### Crystals of space group R3m: calculated density, density of states near the Fermi level and volume per atom

Calculations with VASP 6.6.1 at the PBEsol level yielded the density, density of states near the Fermi level and volume per atom reported below for 16 crystals of space group R3m.

```json
[
  {"crystal": "HgNO3", "density (g/cm³)": 6.360, "DOS within 0.2 eV of the Fermi level (states/eV per atom)": 0.23, "volume per atom (Å³)": 13.7},
  {"crystal": "Ti3V2CN4", "density (g/cm³)": 5.759, "DOS within 0.2 eV of the Fermi level (states/eV per atom)": 0.49, "volume per atom (Å³)": 9.0},
  {"crystal": "Hf3Ga2PC4", "density (g/cm³)": 9.865, "DOS within 0.2 eV of the Fermi level (states/eV per atom)": 0.23, "volume per atom (Å³)": 12.7},
  {"crystal": "Al3AsSe3", "density (g/cm³)": 4.199, "DOS within 0.2 eV of the Fermi level (states/eV per atom)": 0.49, "volume per atom (Å³)": 22.2},
  {"crystal": "Zn2Ga2C3", "density (g/cm³)": 5.972, "DOS within 0.2 eV of the Fermi level (states/eV per atom)": 0.47, "volume per atom (Å³)": 12.2},
  {"crystal": "Ta4C3", "density (g/cm³)": 14.853, "DOS within 0.2 eV of the Fermi level (states/eV per atom)": 0.26, "volume per atom (Å³)": 12.1},
  {"crystal": "Ge5Sn2C", "density (g/cm³)": 5.683, "DOS within 0.2 eV of the Fermi level (states/eV per atom)": 0.10, "volume per atom (Å³)": 22.4},
  {"crystal": "TlCdSbS", "density (g/cm³)": 6.345, "DOS within 0.2 eV of the Fermi level (states/eV per atom)": 0.08, "volume per atom (Å³)": 30.8},
  {"crystal": "TiNbMoC2", "density (g/cm³)": 7.273, "DOS within 0.2 eV of the Fermi level (states/eV per atom)": 0.36, "volume per atom (Å³)": 11.9},
  {"crystal": "Ge2PbC", "density (g/cm³)": 7.332, "DOS within 0.2 eV of the Fermi level (states/eV per atom)": 0.11, "volume per atom (Å³)": 20.6},
  {"crystal": "NbSn2B", "density (g/cm³)": 7.632, "DOS within 0.2 eV of the Fermi level (states/eV per atom)": 0.48, "volume per atom (Å³)": 18.6},
  {"crystal": "Si3Ge2Sn5", "density (g/cm³)": 4.955, "DOS within 0.2 eV of the Fermi level (states/eV per atom)": 0.10, "volume per atom (Å³)": 27.6},
  {"crystal": "In2SbP", "density (g/cm³)": 5.316, "DOS within 0.2 eV of the Fermi level (states/eV per atom)": 0.05, "volume per atom (Å³)": 29.9},
  {"crystal": "K2Mg3Ga3", "density (g/cm³)": 3.264, "DOS within 0.2 eV of the Fermi level (states/eV per atom)": 0.31, "volume per atom (Å³)": 22.9},
  {"crystal": "Si2Ge2C", "density (g/cm³)": 4.186, "DOS within 0.2 eV of the Fermi level (states/eV per atom)": 0.15, "volume per atom (Å³)": 16.9},
  {"crystal": "HfTi3NbN5", "density (g/cm³)": 8.078, "DOS within 0.2 eV of the Fermi level (states/eV per atom)": 0.39, "volume per atom (Å³)": 10.0}
]
```

A smaller volume per atom is mostly found in crystals whose density of states near the Fermi level is higher. Not all pairs follow the trend. For Al3AsSe3, the density of states near the Fermi level is higher than for Ta4C3 (0.49 states/eV per atom against 0.26 states/eV per atom), while the volume per atom of Al3AsSe3 (22.2 Å³) is larger than that of Ta4C3 (12.1 Å³). A mean density of states near the Fermi level of 0.12 states/eV per atom is found for the 4 crystals that contain germanium, against 0.32 states/eV per atom for the remaining crystals.